### Fermi velocity and density of states near the Fermi level for a set of crystals of three elements

We calculate the Fermi velocity and density of states near the Fermi level of 7 crystals of three elements. We use LAK and run the calculations in VASP 6.6.1. The table below shows the results. Before these calculations we relax all structures with r2SCAN.

| crystal | structure | mean Fermi velocity (×10⁵ m/s) | DOS within 0.2 eV of the Fermi level (states/eV per atom) |
|---|---|---|---|
| TiAlCu2 | P4/mmm | 6.048 | 0.46 |
| In2TeS | R-3m | 6.919 | 0.49 |
| GaInSb2 | R-3m | 8.960 | 0.56 |
| Cu2SnSb | Cmmm | 10.676 | 0.38 |
| NaHgBr2 | R-3m | 1.730 | 1.01 |
| Li2InAg | F-43m | 11.090 | 0.30 |
| V2SeS | Imm2 | 3.162 | 0.80 |

NaHgBr2 has the highest density of states near the Fermi level in the table, at 1.01 states/eV per atom. Li2InAg has the lowest, at 0.30 states/eV per atom. The table shows a trend. The density of states near the Fermi level is usually lower in crystals whose Fermi velocity is higher. An exception is GaInSb2 against TiAlCu2: GaInSb2 has the higher Fermi velocity of the two (8.960 ×10⁵ m/s against 6.048 ×10⁵ m/s), yet its density of states near the Fermi level of 0.56 states/eV per atom is higher than that of TiAlCu2 (0.46 states/eV per atom).